Each of the 8 crystals of space group P4/nmm in the table was calculated with r2SCAN using the unnamed code, and the columns give their density of states near the Fermi level and volume per atom.

```
crystal	DOS within 0.2 eV of the Fermi level (states/eV per atom)	volume per atom (Å³)
SrCu2Sb2	0.31	22.420
AlAg	0.36	16.506
YInPt2Sb	0.51	22.385
TiAl	0.86	16.291
ThAl2Au2	0.36	20.128
LiNiBC	0.62	10.936
TiNi	1.18	13.451
ThCu2Pb2	0.31	22.219
```

The volume per atom ranges from 10.936 Å³ for LiNiBC to 22.420 Å³ for SrCu2Sb2. Crystals with a larger volume per atom tend to have a lower density of states near the Fermi level, although the trend is not without exceptions.

YInPt2Sb and AlAg show that the rule can fail. The volume per atom is larger for YInPt2Sb (22.385 Å³) than for AlAg (16.506 Å³), whereas the density of states near the Fermi level is higher for YInPt2Sb (0.51 states/eV per atom) than for AlAg (0.36 states/eV per atom). AlAg and TiAl have nearly the same volume per atom (16.506 Å³ and 16.291 Å³), but clearly different values of density of states near the Fermi level, 0.36 states/eV per atom and 0.86 states/eV per atom.